Each of the 14 crystals that contain aluminium below appears with its Poisson's ratio and Young's modulus, computed with PBE in VASP.

```
crystal       structure  Poisson's ratio  Young's modulus (GPa)
TiAl6W           P4/mmm             0.20                    223
Al4As3P              Cm             0.25                    104
AlGaSbP              Pm             0.26                     85
Al4AsP3              Cm             0.26                    114
AlGaB2N4           P3m1             0.27                    328
TaAlRu2         Heusler             0.27                    338
ZrAl2Sn            Pmm2             0.28                    113
Al2Ga3InP3N3       P31m             0.28                    139
La3AlGe           Pm-3m             0.28                     51
TiAlC2             R-3m             0.31                    246
AlNiCu2            P3m1             0.32                    143
AlMo3            P4/mmm             0.34                    203
Al2AgPd         Heusler             0.37                     97
TiAl2Ag         Heusler             0.40                     55
```

The Poisson's ratio ranges from 0.20 for TiAl6W to 0.40 for TiAl2Ag. The Young's modulus and the Poisson's ratio show no clear relation in this table.

Some of these crystals exist only on paper, and calculations like these cannot tell which of them can be made.